## Computed maximum atomic spin moment and volume per atom for crystals of three elements

The 9 crystals of three elements in the table were treated with PBE+U in VASP 6.6.1, and their maximum atomic spin moment and volume per atom are given as calculated.

| crystal | structure | max. spin moment of an atom (μB) | volume per atom (Å³) |
|---|---|---|---|
| Rb6Mn2O7 | P2_1/c | 2.9 | 21.48 |
| NaCr2F7 | C2/c | 2.9 | 12.96 |
| Na5CoO4 | Pmn2_1 | 3.0 | 13.86 |
| NbCoF6 | P4_2/mcm | 2.8 | 12.51 |
| V2PbF8 | I4/mmm | 1.9 | 13.68 |
| V4GeO7 | P6_3 | 2.5 | 11.54 |
| Na5CrF8 | R-3m | 2.9 | 14.84 |
| Eu5NiPb3 | P6_3/mcm | 6.8 | 33.44 |
| Eu2Mo3Si4 | P2_1/c | 6.6 | 17.69 |

The smallest maximum atomic spin moment, 1.9 μB, belongs to V2PbF8, and the largest, 6.8 μB, to Eu5NiPb3. Crystals with a larger volume per atom tend to have a larger maximum atomic spin moment as well. One departure from this trend concerns Rb6Mn2O7 and Na5CoO4. Although the volume per atom of Rb6Mn2O7 is larger (21.48 Å³ versus 13.86 Å³), its maximum atomic spin moment is smaller (2.9 μB versus 3.0 μB). Of the crystals listed, 4 contain fluorine. Their maximum atomic spin moment averages 2.6 μB, that of the others 4.4 μB.